## Computed Young's modulus, bulk modulus and formation energy of selected crystals of space group Imm2 that contain phosphorus

The following 12 crystals of space group Imm2 that contain phosphorus were calculated with MACE-MPA-0+D3(BJ), using MACE 0.3.16. For each crystal the table shows the Young's modulus, bulk modulus and formation energy.

| crystal | Young's modulus (GPa) | bulk modulus (GPa) | formation energy (eV/atom) |
|---|---|---|---|
| In5Sb2As2P | 49 | 51.1 | -0.111 |
| In5SbAs2P2 | 57 | 58.4 | -0.139 |
| In2BP3 | 69 | 74.9 | -0.018 |
| Al3In2As4P | 79 | 76.9 | -0.326 |
| Ga2BP3 | 115 | 90.0 | -0.227 |
| Al2GaAsP2 | 108 | 93.3 | -0.480 |
| Al3As2P | 101 | 94.2 | -0.479 |
| Al2GaP3 | 111 | 95.8 | -0.522 |
| Al4GaP5 | 113 | 98.2 | -0.548 |
| Al3PN2 | 189 | 153.7 | -1.093 |
| Al2B3PN4 | 296 | 213.8 | -0.873 |
| TaNbP2 | 344 | 261.4 | -1.026 |

The formation energy is highest for In2BP3 (-0.018 eV/atom) and lowest for Al3PN2 (-1.093 eV/atom). The formation energy and the bulk modulus tend to move in opposite directions here: a higher formation energy usually comes with a lower bulk modulus. The trend does not hold for In2BP3 and In5Sb2As2P. The formation energy is -0.018 eV/atom for In2BP3 and -0.111 eV/atom for In5Sb2As2P, while the bulk modulus is 74.9 GPa and 51.1 GPa respectively, so the bulk modulus of In2BP3 is higher. The mean formation energy is -0.148 eV/atom for the 4 crystals that contain indium and -0.656 eV/atom for all others.